Listed below are the change in volume per atom and density of states near the Fermi level of 11 point defects in crystals that contain boron. All values were calculated at the r2SCAN level, with GPAW 26.7.0 used throughout.

```
crystal  crystal structure                      defect  change in volume (%)  DOS within 0.4 eV of the Fermi level (states/eV per atom)
LaRh3B               Pm-3m                      25% Al                  5.45                                                        0.6
Ti2ReB2             P4/mbm                       25% F                  3.92                                                        0.3
WB2               P6_3/mmc                     12.5% N                  2.60                                                        0.3
Cr2AlB2               Cmmm                       25% V                  2.33                                                        0.7
TiB2                P6/mmm                    12.5% Nb                  1.03                                                        0.2
RuRe2B2             P4/mbm                       25% W                  0.98                                                        0.5
AlB2                P6/mmm  Zn-doped, cell of 24 atoms                  0.57                                                        0.1
TaB2                P6/mmm                      25% Nb                  0.24                                                        0.3
OsB2                  Pmmn                       25% C                 -0.37                                                        0.2
YRu3B2              P6/mmm                      25% Lu                 -0.41                                                        0.6
VB2                 P6/mmm   C-doped, cell of 24 atoms                 -0.43                                                        0.4
```

No systematic dependence of the change in volume per atom on the density of states near the Fermi level can be discerned from these data. The density of states near the Fermi level ranges from 0.1 states/eV per atom for Zn-doped AlB2 to 0.7 states/eV per atom for Cr2AlB2 with 25% V.